The lattice parameter c and lattice parameter b of crystals of space group Pnma that contain ruthenium

Here we collect calculated values of the lattice parameter c and lattice parameter b for 7 crystals of space group Pnma that contain ruthenium. Every value comes from PET-OMAD-S calculations run in UPET.

```
crystal  c (Å)  b (Å)
HfRuSi   7.314   4.01
Ru2Si    7.371   3.99
TiRuSi   7.141   3.92
Ru2P     6.915   3.84
RuGe     6.429   3.04
RuSi     6.322   2.94
GaRu     6.433   2.93
```

The lattice parameter b and the lattice parameter c tend to rise together: a larger lattice parameter b mostly goes with a larger lattice parameter c. One case running against this is HfRuSi, whose lattice parameter b (4.01 Å) exceeds that of Ru2Si (3.99 Å) while its lattice parameter c (7.314 Å) is smaller than that of Ru2Si (7.371 Å). Of the crystals in the table, 4 contain silicon. Their lattice parameter c averages 7.037 Å, against 6.592 Å for the others.